The table lists band gap and formation energy for 14 crystals that contain scandium, calculated with PBEsol in Quantum ESPRESSO 7.5. Unlike the other columns, mean atomic mass follows directly from the formula.

| crystal | structure | band gap (eV) | formation energy (eV/atom) | mean atomic mass (u) |
|---|---|---|---|---|
| Li3Sc | Immm | 0.00 | 0.1891 | 16.44 |
| Sc4Zn4Cd2PdPt | Cm | 0.00 | -0.5080 | 80.64 |
| YScBN3 | I4mm | 0.00 | -0.8157 | 31.12 |
| ScAuSi | P-62m | 0.00 | -0.8366 | 90.00 |
| ScV2IN2 | P-6m2 | 0.00 | -0.9029 | 50.29 |
| ScAl2B5N8 | Cm | 2.23 | -0.9973 | 16.56 |
| ScZr2B6 | R-3m | 0.00 | -1.0313 | 32.47 |
| Sc2Al2GaInN6 | P4mm | 0.43 | -1.0414 | 34.37 |
| Sc4AlIn3N8 | Cm | 0.97 | -1.1097 | 41.46 |
| YScN2 | R-3m | 0.00 | -1.9513 | 40.47 |
| BaSr2Sc2S6 | I4mm | 1.04 | -2.0429 | 54.08 |
| Sc3Zn2InO8 | R-3m | 2.93 | -2.6302 | 36.32 |
| LiScO2 | R-3m | 3.84 | -3.0575 | 20.97 |
| Sr3ScNbO7 | I4mm | 0.48 | -3.1147 | 42.73 |

Where the formation energy is higher, the band gap is usually smaller. Compare ScAl2B5N8 with YScN2: formation energy -0.9973 eV/atom and -1.9513 eV/atom, band gap 2.23 eV and 0.00 eV. Here the higher formation energy comes with the larger band gap. Mean formation energy: -2.9341 eV/atom for the 3 entries that contain oxygen, -1.0044 eV/atom for the rest.